**Crystals of three elements: effective electron mass and volume per atom**

Here we look at 11 crystals of three elements. Their effective electron mass and volume per atom were calculated with LDA, using VASP, and are collected in the table. The mean atomic mass is taken from the formula, not computed in the calculations. Volumes calculated with LDA are generally slightly smaller than measured, and the densities are correspondingly slightly high.

| crystal | structure | electron mass (mₑ) | volume per atom (Å³) | mean atomic mass (u) |
|---|---|---|---|---|
| HfGeO4 | P2_1/m | 0.500 | 10.88 | 52.52 |
| CsTlCl3 | Fm-3m | 0.211 | 31.59 | 88.73 |
| CsPb2Br5 | I4/mcm | 0.438 | 31.07 | 118.35 |
| Ta3VO10 | Pm | 2.149 | 12.95 | 53.84 |
| NaLaO2 | R-3m | 0.455 | 15.27 | 48.47 |
| MoTeO6 | P4/mmm | 0.242 | 13.31 | 39.94 |
| GaIn2P3 | Imm2 | 0.070 | 22.97 | 65.38 |
| Y3AlO6 | R-3 | 1.917 | 12.51 | 38.97 |
| LuYO3 | R-3c | 0.479 | 13.14 | 62.37 |
| GaAlP2 | P-4m2 | 0.334 | 19.92 | 39.66 |
| SrAu2S4 | I4_1/a | 0.973 | 21.40 | 87.11 |

The largest effective electron mass in the table is that of Ta3VO10, at 2.149 mₑ. At the other end stands GaIn2P3, with 0.070 mₑ. On the whole, the effective electron mass decreases as the volume per atom increases.

Check SrAu2S4 and MoTeO6 for yourself. SrAu2S4 has the larger volume per atom (21.40 Å³, against 13.31 Å³ for MoTeO6), yet its effective electron mass (0.973 mₑ) is larger than that of MoTeO6 (0.242 mₑ). Comparing Ta3VO10 with HfGeO4 gives a further exception. With a volume per atom of 12.95 Å³, Ta3VO10 lies above HfGeO4 at 10.88 Å³, so Ta3VO10 has the larger volume per atom. Even so, its effective electron mass of 2.149 mₑ is larger than the 0.500 mₑ found for HfGeO4. Ta3VO10 and LuYO3 have nearly the same volume per atom (12.95 Å³ and 13.14 Å³), but clearly different effective electron masses (2.149 mₑ and 0.479 mₑ).